# Computed minimum direct gaps across crystals of space group R3m

The values below are minimum direct gaps of 13 crystals of space group R3m, computed with PBE as implemented in FLEUR. These calculations start from structures relaxed with another method, rev-vdW-DF2. The mean atomic mass is not a calculated result but follows from the formula.

```
crystal,mean atomic mass (u),minimum direct gap (eV)
SiC,20.0,1.75
Mg2PCl,28.8,0.34
WO2,71.9,1.51
ZnSnSe2,85.5,0.81
Ge4SnTe4S,95.2,0.58
GaTe,98.7,0.46
GeSb2Te2Se2,104.2,0.37
SiPbSbAs,108.0,0.77
ZnSnTe2,109.8,0.62
MoTe2,117.0,1.08
GeBi2Te2Se2,129.1,0.48
WTe2,146.3,1.11
SnPb4Te4S,149.0,0.53
```

In this table, minimum direct gap and mean atomic mass show no clear relation. It is not clear from calculations of this kind whether all of these crystals can be made. Some are known only on paper.